Table of transverse speed of sound, density and longitudinal speed of sound for crystals of four elements

Here are 8 crystals of four elements with their transverse speed of sound, density and longitudinal speed of sound. Every value comes from a MACE-MPA-0 calculation run in MACE 0.3.16.

```
crystal,structure,transverse speed of sound (km/s),density (g/cm³),longitudinal speed of sound (km/s)
HfCdFe2Re2,Pm,2.2,13.706,4.3
Fe2Co4SiSb,R-3m,2.7,8.511,5.8
TiMoCN,Pm,4.1,7.095,7.5
MgZrTa2O8,P2,3.1,6.954,5.9
Sc3Zr3FeTe2,Amm2,2.4,6.182,4.5
In6As3P2N,P3m1,2.1,5.235,4.2
Mg4SiSnO8,C2/m,4.3,4.013,7.8
ScGaSi2O7,C2,4.2,3.809,8.0
```

There is a clear tendency here for a higher transverse speed of sound to come with a higher longitudinal speed of sound. Not every crystal fits. Mg4SiSnO8 has a transverse speed of sound of 4.3 km/s and ScGaSi2O7 one of 4.2 km/s, so the transverse speed of sound of Mg4SiSnO8 is higher. Yet the longitudinal speed of sound of Mg4SiSnO8 is lower: 7.8 km/s against 8.0 km/s. No crystal in the table exceeds the transverse speed of sound of Mg4SiSnO8, at 4.3 km/s, and none falls below that of In6As3P2N, at 2.1 km/s.